### Calculated outward shift of the neighbours and maximum gap near the Fermi level of point defects in crystals that contain indium

The following table summarises the outward shift of the neighbours and maximum gap near the Fermi level of 11 point defects in crystals that contain indium, each calculated with r2SCAN as implemented in VASP.

```
crystal     crystal structure                                                       defect  mean outward shift of neighbours (Å)  max. gap near the Fermi level (eV)
ScInN2                   R-3m                          Sc-on-In antisite, cell of 28 atoms                                 -0.04                               2.116
Y2Sc2InN5                R-3m                   N vacancy (next to 6 Sc), cell of 29 atoms                                  0.12                               1.044
Sc4InN5                  R-3m                    N vacancy (site 2 of 3), cell of 29 atoms                                  0.05                               0.554
YSc2In2N5                 R3m             Y-on-In antisite (site 1 of 2), cell of 30 atoms                                  0.03                               1.585
InAlSb2                  P3m1  Al-on-Sb antisite (next to 1 Al and 3 In), cell of 36 atoms                                 -0.12                               0.575
AlIn2As2P                Imm2                          As-on-In antisite, cell of 30 atoms                                 -0.01                               0.759
AlInAs2                   R3m  Al-on-As antisite (next to 1 Al and 3 In), cell of 28 atoms                                  0.02                               0.701
GaInN2                    R3m                                 Ga vacancy, cell of 27 atoms                                  0.32                               0.532
AlGa2InAs4                 Pm            In-on-Ga antisite (site 1 of 2), cell of 32 atoms                                  0.13                               0.721
AlGaIn2O6               P-6m2          O vacancy (next to 1 Ga and 3 In), cell of 29 atoms                                 -0.03                               0.911
Sc3GaIn4N8               P3m1            In-on-Sc antisite (site 2 of 3), cell of 48 atoms                                  0.06                               1.124
```

The largest maximum gap near the Fermi level in the table belongs to the Sc-on-In antisite in ScInN2, with 2.116 eV, and the smallest maximum gap near the Fermi level to the Ga vacancy in GaInN2, with 0.532 eV. Knowing the maximum gap near the Fermi level of a crystal in this set tells one little about its outward shift of the neighbours. For the 5 crystals that contain scandium, the mean maximum gap near the Fermi level comes to 1.285 eV. The other crystals give a mean of 0.700 eV.